Calculated band gaps for crystals of space group Pmma

I calculated the band gaps of 12 crystals of space group Pmma with HSE06, using VASP, and collected the results in the following table. All crystals had first been relaxed with PBE, and these structures were then used for the calculations. The mean atomic mass was not calculated in the runs. It was worked out from the chemical formula.

| crystal | band gap (eV) | mean atomic mass (u) |
|---|---|---|
| ZnGeSnO4 | 0.9 | 45.8 |
| Li2BiSbO4 | 1.0 | 51.1 |
| In4Bi3Sb | 0.0 | 151.0 |
| ZnCdGeO4 | 2.2 | 44.9 |
| SnSiO4 | 4.0 | 35.1 |
| SiGeO4 | 5.8 | 27.5 |
| GaInCu2O4 | 1.7 | 47.0 |
| TiSiO4 | 4.8 | 23.3 |
| TaWO5 | 0.0 | 63.5 |
| RuWO5 | 0.0 | 52.1 |
| Li2BiSbS4 | 0.0 | 59.1 |
| BaSrZr2O6 | 4.7 | 50.3 |

Splitting the table into the 3 crystals that contain silicon and the rest gave a mean band gap of 4.9 eV for the first group and 1.2 eV for the second. When the crystals were compared, those with a larger band gap mostly had a lower mean atomic mass. BaSrZr2O6 and ZnGeSnO4 went against this. With 4.7 eV, BaSrZr2O6 had a larger band gap than ZnGeSnO4, which had 0.9 eV. Even so, the mean atomic mass of BaSrZr2O6, 50.3 u, was higher than that of ZnGeSnO4, 45.8 u.